### Computed band gap, longitudinal speed of sound and shear modulus of crystals that contain hydrogen

The table lists 12 crystals that contain hydrogen together with their band gap, longitudinal speed of sound and shear modulus. All values were calculated with LDA in Quantum ESPRESSO.

```
crystal,band gap (eV),longitudinal speed of sound (km/s),shear modulus (GPa)
Li4H3I (Pm-3m),3.4,5.05,20.9
BaHF (half-Heusler),3.4,4.29,24.8
Li4HI3 (Pm-3m),3.4,3.58,17.8
BeH2 (rutile),3.3,12.80,70.9
LiH (rock salt),2.5,10.96,49.1
HfH2 (I4/mmm),0.0,4.22,37.6
NbH2 (fluorite),0.0,6.70,83.7
ZrH2 (I4/mmm),0.0,5.75,35.7
LaH2 (fluorite),0.0,4.57,32.8
SrIn2H2 (P-3m1),0.0,3.85,32.3
CaH2 (fluorite),0.0,7.15,34.4
VH2 (fluorite),0.0,8.19,99.8
```

The highest shear modulus in this set belongs to VH2, and the lowest shear modulus belongs to Li4HI3. Their values are 99.8 GPa and 17.8 GPa. For most crystals here, the longitudinal speed of sound and the shear modulus change in the same direction. A higher longitudinal speed of sound usually comes with a higher shear modulus. The tendency does not hold everywhere. Take Li4H3I and HfH2. The longitudinal speed of sound of Li4H3I is 5.05 km/s and that of HfH2 is 4.22 km/s, so Li4H3I has the higher longitudinal speed of sound. Even so, the shear modulus of Li4H3I is lower than that of HfH2, 20.9 GPa compared with 37.6 GPa.

We should expect the band gaps from LDA to be somewhat small. They are usually below the measured ones.